Log entry: lattice parameter a and density of crystals of space group R-3m that contain carbon

Table of lattice parameter a and density for 6 crystals of space group R-3m that contain carbon. The calculations were done in SIESTA with vdW-DF-cx. Mean atomic mass is worked out from the formula, not computed in the runs.

```
crystal	mean atomic mass (u)	a (Å)	density (g/cm³)
HfTaC2	95.9	3.2018	13.668
TaNbC2	74.5	3.1529	11.146
CrPC	31.7	2.6278	4.889
CrAlC	30.3	2.6056	4.847
CrBC	24.9	2.6480	5.412
MgCN2	16.1	3.2762	2.406
```

There is no obvious pattern linking density to lattice parameter a among these crystals.